### Crystals of space group I4/mmm: mean nearest-neighbour distance and density

The data set contains 14 crystals of space group I4/mmm. For each, the mean nearest-neighbour distance and density were calculated with r2SCAN, using the unnamed plane-wave code.

```
crystal	mean nearest-neighbour distance (Å)	density (g/cm³)
NbW8	2.736	17.91
InAu4Sn2Sb	2.820	11.38
TaNbGe	2.670	11.08
HfTi2N3	2.100	8.47
LaPd2P2	2.541	7.79
AgSn3	3.228	7.79
BaAg2As2	2.833	7.09
BaSrZrSnO6	2.226	6.22
Ti2TaNbAl4	2.818	6.06
La2MoO2	2.640	5.87
Al12NiAgRh2	2.670	4.83
Li3Sb	2.833	3.38
SrAl4	2.800	2.92
BaMg4	3.207	2.42
```

Of the crystals listed, AgSn3 has the largest mean nearest-neighbour distance (3.228 Å) and HfTi2N3 the smallest (2.100 Å). These data do not suggest a clear dependence of the mean nearest-neighbour distance on the density.